Films that contain bromine: calculated minimum direct gap, mean nearest-neighbour distance and electron affinity

The minimum direct gap, mean nearest-neighbour distance and electron affinity given here for 10 films that contain bromine are results of PBE calculations run in VASP.

```
crystal,crystal structure,film,minimum direct gap (eV),mean nearest-neighbour distance (Å),electron affinity (eV)
Na2BrF(110),P4/mmm,14.0 Å,4.36,2.56,2.070
NaAg4Br5(100),C2/m,12.0 Å,0.82,2.74,5.274
Mg4PBr5(10-10),P-62m,20.4 Å,2.22,2.56,3.490
NaBr(110),rock salt,10.6 Å,3.55,2.93,2.378
RbBr(110),rock salt,14.9 Å,3.69,3.43,1.756
SrCa2Br2F4(110),–,"10 Å, Br at the surface",4.29,2.52,3.262
Rb2BrCl(110),P4/mmm,5.8 Å,3.88,3.40,1.540
Ag2BrCl(11-20),R-3m,4.1 Å,2.86,2.41,3.690
Cs2SnI4Br2(101),I4/mmm,6.8 Å,0.84,3.01,4.883
Mg3Br4F2(100),I4/mmm,3.9 Å,2.43,2.26,4.332
```

Most crystals with a larger minimum direct gap show a smaller electron affinity. Na2BrF(110) and Rb2BrCl(110) are one exception to this tendency: Na2BrF(110) has the larger minimum direct gap (4.36 eV against 3.88 eV), yet its electron affinity is larger (2.070 eV against 1.540 eV). SrCa2Br2F4(110) and RbBr(110) also depart from the tendency. Although SrCa2Br2F4(110) has the larger minimum direct gap of the two (4.29 eV against 3.69 eV), its electron affinity of 3.262 eV is larger than the 1.756 eV found for RbBr(110).